We calculated the mean nearest-neighbour distance, density and band gap of 12 crystals of space group P-3m1 with HSE06+D3, using VASP. The results are collected in the table. The column for mean atomic mass came from the formula alone, not from the calculations.

```
crystal      mean nearest-neighbour distance (Å)  density (g/cm³)  band gap (eV)  mean atomic mass (u)
Si2SeS3                                     2.32            3.339          1.813                 38.55
V2Pd3S8                                     2.16            3.701          2.082                 52.12
ZrW2O8                                      1.79            5.261          5.045                 53.35
Mg2Sc2Te2S3                                 2.55            3.465          2.427                 54.43
Zn2Al2Se5                                   2.43            4.780          1.258                 64.40
Sb2S3                                       2.69            4.551          0.972                 67.94
ZrHf3S8                                     2.53            5.345          1.902                 73.60
Zr2Se3S                                     2.63            4.936          1.109                 75.24
Pt3SnS8                                     2.39            6.668          1.733                 80.04
Bi4P2Se3                                    2.84            7.794          0.719                126.09
Bi4As2Se3                                   2.88            8.104          0.744                135.85
Bi4Sb2Se3                                   2.96            8.100          0.723                146.26
```

- In most cases, the crystals with the larger band gap showed the smaller mean nearest-neighbour distance.
- The trend did not hold for Mg2Sc2Te2S3 and Si2SeS3: Mg2Sc2Te2S3 had the larger band gap (2.427 eV, against 1.813 eV for Si2SeS3), but its mean nearest-neighbour distance, 2.55 Å, was larger than that of Si2SeS3, 2.32 Å.
- The largest mean nearest-neighbour distance in the table was found for Bi4Sb2Se3, at 2.96 Å. The smallest mean nearest-neighbour distance was that of ZrW2O8, at 1.79 Å.